Crystals of space group Fm-3m that contain tungsten and their volume per atom and density

The table that follows gathers 9 crystals of space group Fm-3m that contain tungsten together with their volume per atom and density. The values are not measured but calculated, with MACE-MPA-0 as implemented in MACE 0.3.16.

```
crystal	volume per atom (Å³)	density (g/cm³)
Rb2WCl6	30.389	3.45
KW3	17.934	13.67
Au3W	17.183	18.72
Ti3W	16.293	8.34
VW3	15.479	16.16
WMoO6	14.323	5.45
WTeO6	14.091	6.00
Ba2ZnWO6	14.081	7.31
ReWO6	13.981	6.92
```

The density gives little indication of the volume per atom here. The two do not appear to be related in any clear way. Dividing the mean atomic mass, in u, by the volume per atom, in Å³, and multiplying by 1.6605 yields the density in g/cm³.